This file holds minimum direct gaps for 10 crystals that contain selenium. The values come from PBEsol+D3 calculations run in GPAW 26.7.0. Before these calculations, all structures had been relaxed with PBEsol. The mean atomic mass is given by the formula of each crystal. It is not a result of the calculations.

| crystal | minimum direct gap (eV) | mean atomic mass (u) |
|---|---|---|
| MgGa2Se2S2 (C2) | 2.193 | 55.12 |
| MgIn2Se2S2 (C2) | 1.480 | 68.00 |
| Mg4TeSe3 (P3m1) | 1.476 | 57.72 |
| MgZn2Se3 (P3m1) | 1.451 | 65.33 |
| Zn3CdSe2S2 (Cmm2) | 1.206 | 66.33 |
| CdSe4S (Pmn2_1) | 0.662 | 76.73 |
| MgSe (wurtzite) | 2.531 | 51.64 |
| KGaSe2 (I-42d) | 1.765 | 66.69 |
| Al2GaInSe6 (Pm) | 0.768 | 71.23 |
| GaAgSe2 (I-42d) | 0.239 | 83.88 |

The table shows a trend. Where the minimum direct gap is larger, the mean atomic mass is mostly lower. The trend does not hold for MgIn2Se2S2 and MgZn2Se3. Minimum direct gap: 1.480 eV for MgIn2Se2S2, 1.451 eV for MgZn2Se3. Mean atomic mass: 68.00 u for MgIn2Se2S2, 65.33 u for MgZn2Se3. So MgIn2Se2S2 has the larger minimum direct gap, but its mean atomic mass is higher.

This also happens for KGaSe2 and Mg4TeSe3. KGaSe2 has a larger minimum direct gap than Mg4TeSe3 (1.765 eV vs. 1.476 eV). Its mean atomic mass is still higher than that of Mg4TeSe3 (66.69 u vs. 57.72 u). 5 crystals in the table contain magnesium. Their mean minimum direct gap is 1.826 eV, against 0.928 eV for the rest.